This table reports the minimum direct gap and effective electron mass of 8 crystals of four elements, calculated with LDA (VWN) using FLEUR. All crystal structures were relaxed beforehand with r2SCAN. Mean atomic masses were obtained from the formulas and are not outputs of the calculations.

| crystal | minimum direct gap (eV) | mean atomic mass (u) | electron mass (mₑ) |
|---|---|---|---|
| CaTaNO2 (P4/mmm) | 0.31 | 53 | 0.4 |
| Y6ScInN8 (R-3m) | 0.79 | 50 | 0.3 |
| K4AgAuBi2 (C2/m) | 0.97 | 110 | 0.2 |
| Al2InAs2P (I-4m2) | 1.06 | 58 | 0.1 |
| KTi2BiO6 (Fm-3m) | 1.63 | 44 | 0.3 |
| Rb2NaRhF6 (Fm-3m) | 1.78 | 41 | 1.8 |
| K2NaRhF6 (Fm-3m) | 1.83 | 32 | 1.8 |
| BaHfAl2O6 (P4/mmm) | 2.48 | 47 | 0.5 |

Moving to entries with a larger effective electron mass, one usually finds that the mean atomic mass is lower. An exception is CaTaNO2: its effective electron mass (0.4 mₑ) is larger than that of KTi2BiO6 (0.3 mₑ), yet its mean atomic mass, 53 u, is higher than that of KTi2BiO6 (44 u).